Using LDA in CP2K 2026.2, we obtain the electron affinity and band gap of 8 films that contain zinc. The table below lists the results. Before these calculations, the crystal structures are relaxed with PBEsol.

```
crystal             crystal structure    film  electron affinity (eV)  band gap (eV)
Mg2ZnO3(010)                     Immm   8.5 Å                     2.9            2.4
ZnS(110)                  zinc blende   3.8 Å                     3.3            2.9
Zn5TeSeS3(100)                   Imm2   3.9 Å                     3.4            1.8
Zn4SeS3(010)                       Cm   5.8 Å                     3.6            2.6
MgZnO2(11-20)                    P3m1   8.2 Å                     4.0            2.0
Zn2SeS(10-10)                  P6_3mc  16.8 Å                     4.2            1.4
Zn3Cd2Se2S3(11-20)                R3m   8.0 Å                     4.2            1.9
MnZnSe2(11-20)                   P3m1   4.0 Å                     4.3            1.0
```

Where the band gap is larger, the electron affinity is mostly smaller. An exception is MgZnO2(11-20): its band gap of 2.0 eV is larger than that of Zn5TeSeS3(100) (1.8 eV), while its electron affinity of 4.0 eV is larger than that of Zn5TeSeS3(100) (3.4 eV).